Table of density, net spin moment per atom and degree of spin polarisation near the Fermi level for crystals that contain palladium

Below are density, net spin moment per atom and degree of spin polarisation near the Fermi level of 14 crystals that contain palladium, all computed with PBE using SIESTA.

\begin{tabular}{lrrrr}
\hline
crystal & structure & density (g/cm³) & net moment per atom (μB) & degree of spin polarisation (\%) \\
\hline
MnPd3 & I4/mmm & 10.27 & 1.17 & 5 \\
MnPd3 & Cu3Au type & 10.32 & 1.14 & 17 \\
FePdIr6 & P4/mmm & 19.13 & 0.33 & 28 \\
FeNi5PdRe & P4/mmm & 11.00 & 0.60 & 29 \\
Co2NiPdPt2 & C2/m & 13.89 & 0.96 & 63 \\
Fe2Co3Pd3 & P-4m2 & 9.69 & 1.52 & 63 \\
FePd & R-3m & 9.68 & 1.64 & 71 \\
MnFePd2 & P4/mmm & 9.24 & 1.93 & 72 \\
CoNiPdPt & Pmmm & 12.99 & 0.88 & 73 \\
CoPd & R-3m & 10.26 & 1.09 & 76 \\
Co2NiPd & Cmmm & 9.63 & 1.16 & 76 \\
Ni2PdPt & Pmm2 & 13.03 & 0.57 & 78 \\
NiPd & R-3m & 10.30 & 0.51 & 80 \\
NiPd & NiAs type & 10.29 & 0.52 & 80 \\
\hline
\end{tabular}

- The highest density belongs to FePdIr6 (19.13 g/cm³), the lowest to MnFePd2 (9.24 g/cm³).
- Crystals whose density is higher tend to have a smaller net spin moment per atom.
- Compared with NiPd (R-3m), Co2NiPdPt2 has a higher density (13.89 g/cm³, 10.30 g/cm³) and still a larger net spin moment per atom (0.96 μB, 0.51 μB).
- With almost equal densities of 10.27 g/cm³ and 10.30 g/cm³, MnPd3 (I4/mmm) and NiPd (R-3m) still differ clearly in net spin moment per atom: 1.17 μB against 0.51 μB.

Such calculations do not establish that each crystal can be made, and some of them exist only on paper.